# Calculated band gap and effective electron mass for crystals that contain barium

The table below lists the band gap and effective electron mass of 8 crystals that contain barium. All values were calculated with MS2 in VASP. Before these calculations, the structures had been relaxed with another method, PBEsol.

```
crystal    structure  band gap (eV)  electron mass (mₑ)
BaHf2PbO6       Pmm2          3.678                 0.9
BaSn2PbO6       Pmm2          1.482                 0.2
BaHf2PbO6     P4/mmm          3.603                 0.8
BaSrHf2O6     P4/mmm          3.873                 0.5
BaCu4PbO4      I-4m2          1.449                 0.9
BaCaCu4O4      I-4m2          1.520                 0.4
BaSrZr2O6     P4/mmm          3.578                 0.5
BaSrHf2O6      Fm-3m          3.870                 0.5
```

The effective electron mass does not follow the band gap in any clear way across the crystals listed. A similar band gap does not guarantee a similar effective electron mass. For BaHf2PbO6 (P4/mmm) and BaSrZr2O6 the band gap is 3.603 eV and 3.578 eV, while the effective electron mass is 0.8 mₑ and 0.5 mₑ. For the 4 crystals that contain lead, the mean effective electron mass comes to 0.7 mₑ. The remaining crystals give a mean of 0.5 mₑ.